This table holds calculated band gap, mean nearest-neighbour distance and density of states near the Fermi level for 7 films with (11-20) faces. The calculations used r2SCAN as implemented in the unnamed code.

| crystal | crystal structure | film | band gap (eV) | mean nearest-neighbour distance (Å) | DOS within 0.2 eV of the Fermi level (states/eV per atom) |
|---|---|---|---|---|---|
| ScIn3C3(11-20) | P-6m2 | 3.8 Å | 0.000 | 2.1937 | 0.50 |
| Zr2AlC(11-20) | P6_3/mmc | 6.6 Å | 0.000 | 2.2977 | 0.61 |
| TiTaC(11-20) | P3m1 | 6.1 Å | 0.000 | 2.0682 | 0.73 |
| Si13Sn2C5(11-20) | – | 8 Å, Sn at the surface | 0.000 | 2.0170 | 0.28 |
| Ti2AlN(11-20) | P6_3/mmc | 4.5 Å | 0.000 | 2.1681 | 0.50 |
| ThAl2(11-20) | P6/mmm | 4.4 Å | 0.000 | 2.7885 | 1.17 |
| MoB2(11-20) | – | 11 Å, Mo at the surface | 0.000 | 1.9407 | 0.47 |

In most cases, the density of states near the Fermi level is higher where the mean nearest-neighbour distance is larger. ScIn3C3(11-20) runs against this: its mean nearest-neighbour distance is larger than that of TiTaC(11-20) (2.1937 Å against 2.0682 Å), yet its density of states near the Fermi level is lower (0.50 states/eV per atom against 0.73 states/eV per atom). The largest mean nearest-neighbour distance belongs to ThAl2(11-20), at 2.7885 Å. The smallest mean nearest-neighbour distance belongs to MoB2(11-20), at 1.9407 Å.